Shear modulus and Debye temperature for a set of crystals that contain arsenic

The table covers 8 crystals that contain arsenic. Each row gives shear modulus and Debye temperature as calculated with PBEsol+D3, using SIESTA.

| crystal | structure | shear modulus (GPa) | elastic Debye temperature (K) |
|---|---|---|---|
| Ca2AsCl | R-3m | 24.28 | 312.9 |
| InAs | zinc blende | 25.44 | 233.5 |
| AlTlAsP | R3m | 30.72 | 265.7 |
| MgBe2As2 | P-3m1 | 41.68 | 421.0 |
| Sr2Au2AsP | P-6m2 | 39.46 | 255.8 |
| Ca2AsBr | R-3m | 24.94 | 288.3 |
| In3AsP2 | C222_1 | 29.08 | 268.0 |
| In3AsP2 | Imm2 | 29.18 | 268.5 |

The Debye temperature tells you little about the shear modulus here. The two show no clear link in this table. Ca2AsCl has the lowest shear modulus, 24.28 GPa, and MgBe2As2 the highest, 41.68 GPa.